## Table: lattice parameter a and density of crystals with the bcc structure

The table below lists the lattice parameter a and density of 12 crystals with the bcc structure, all calculated with PBEsol+D3 in GPAW 26.7.0.

```json
[
  {"crystal": "Ti", "a (Å)": 3.16, "density (g/cm³)": 5.0},
  {"crystal": "Sn", "a (Å)": 3.70, "density (g/cm³)": 7.8},
  {"crystal": "Sb", "a (Å)": 3.71, "density (g/cm³)": 7.9},
  {"crystal": "Zn", "a (Å)": 3.01, "density (g/cm³)": 7.9},
  {"crystal": "Fe", "a (Å)": 2.78, "density (g/cm³)": 8.7},
  {"crystal": "Ni", "a (Å)": 2.74, "density (g/cm³)": 9.4},
  {"crystal": "Ag", "a (Å)": 3.20, "density (g/cm³)": 11.0},
  {"crystal": "Bi", "a (Å)": 3.88, "density (g/cm³)": 11.9},
  {"crystal": "Pb", "a (Å)": 3.86, "density (g/cm³)": 12.0},
  {"crystal": "Pd", "a (Å)": 3.06, "density (g/cm³)": 12.4},
  {"crystal": "Au", "a (Å)": 3.24, "density (g/cm³)": 19.2},
  {"crystal": "W", "a (Å)": 3.13, "density (g/cm³)": 19.9}
]
```

The highest density in the table was found for W, at 19.9 g/cm³. The lowest density was that of Ti, at 5.0 g/cm³. No clear relation between the lattice parameter a and the density was seen in this table. Ti and Ag had nearly the same lattice parameter a (3.16 Å and 3.20 Å) but clearly different values of density (5.0 g/cm³ and 11.0 g/cm³).